Calculations with PBE in CP2K supply the maximum zone-centre phonon frequency without LO shift, Fermi velocity and density of 6 crystals that contain osmium, and these values make up the table below.

| crystal | max. phonon at Γ, no LO shift (cm⁻¹) | mean Fermi velocity (×10⁵ m/s) | density (g/cm³) |
|---|---|---|---|
| VAlOs2 (Heusler) | 346 | 3.7 | 14.0 |
| ZrOs (CsCl type) | 178 | 9.3 | 13.1 |
| Ni2OsSi (Heusler) | 216 | 2.1 | 11.6 |
| AlOs2Mo (Heusler) | 312 | 3.5 | 14.5 |
| OsO3 (ReO3 type) | 744 | 7.2 | 7.5 |
| TiOs (CsCl type) | 225 | 7.4 | 13.4 |

Of the crystals in the table, OsO3 has the highest maximum zone-centre phonon frequency without LO shift, at 744 cm⁻¹, and ZrOs the lowest, at 178 cm⁻¹. No consistent connection between the maximum zone-centre phonon frequency without LO shift and the Fermi velocity can be discerned in these data.